Calculated band gaps of crystals that contain sulfur

Consider the following 15 crystals that contain sulfur. Their band gaps were calculated using PySCF at the PBE0 level, and the results are given in the table. It should be borne in mind that the atomic positions and cell shapes come from a prior relaxation with PBE+D3(BJ). The mean atomic mass is simply worked out from the formula, and so stands apart from the calculated values. These calculations say nothing about whether each crystal can be made, and a number of them exist only on paper.

| crystal | structure | band gap (eV) | mean atomic mass (u) |
|---|---|---|---|
| TaInSe2S2 | Pm | 1.235 | 86.31 |
| Mo2TeSe2S | P3m1 | 1.557 | 84.92 |
| Ga4TeSe2S | P3m1 | 1.915 | 74.56 |
| PtSnS4 | P3m1 | 2.060 | 73.67 |
| HfSnS4 | P-3m1 | 2.465 | 70.91 |
| MoSeS | P-3m1 | 1.774 | 68.99 |
| Ga4TeSeS2 | P3m1 | 1.762 | 68.70 |
| ZrSeS | P3m1 | 1.739 | 67.42 |
| SnS2 | I-42d | 3.349 | 60.94 |
| SnS2 | CdI2 type | 2.648 | 60.94 |
| SnS2 | P6_3mc | 2.505 | 60.94 |
| SeS | C2 | 2.475 | 55.52 |
| GaS | P-6m2 | 3.016 | 50.89 |
| SeS2 | C2 | 2.851 | 47.70 |
| SiS2 | Ibam | 4.338 | 30.74 |

As a general tendency, where the band gap is larger, the mean atomic mass is lower. Compare PtSnS4 with ZrSeS: PtSnS4 has the larger band gap, 2.060 eV as against 1.739 eV, and yet its mean atomic mass (73.67 u) is higher than that of ZrSeS (67.42 u).